# A table of band gaps for crystals that contain oxygen

Using the unnamed code with HSE03, the band gaps of 15 crystals that contain oxygen were calculated, and they are listed in the following table. Before these calculations, the structures were relaxed with a different method, r2SCAN. The mean atomic mass was not calculated with the method above. It follows from the chemical formula.

```
crystal,mean atomic mass (u),band gap (eV)
Sr2TaGaO6 (I4/m),52.2,5.4
Ba2ZrHfO6 (P4/mmm),64.0,4.6
Sr2NbInO6 (P4/mmm),47.9,1.1
MgHfIn2O6 (P-3m1),52.8,2.7
TiO2 (P6_422),26.6,4.8
SrCu2O2 (I4_1/amd),49.3,3.0
Ba2IrO4 (I4/mmm),75.8,0.0
HfSiO4 (I4_1/amd),45.1,7.0
Sr2MgTeO6 (P4/mmm),42.3,0.2
LiTi2BiO6 (R3),40.8,3.8
LiTi2O4 (spinel),23.8,0.0
TiO (P-62m),31.9,0.0
BaCaHf2O6 (Fm-3m),63.0,5.0
ZrO (P-62m),53.6,0.0
SiO2 (P6_422),20.0,7.2
```

For the 4 crystals that contain hafnium, the mean band gap comes to 4.8 eV. The remaining crystals have a mean of 2.3 eV. No clear connection between the mean atomic mass and the band gap can be seen in this table.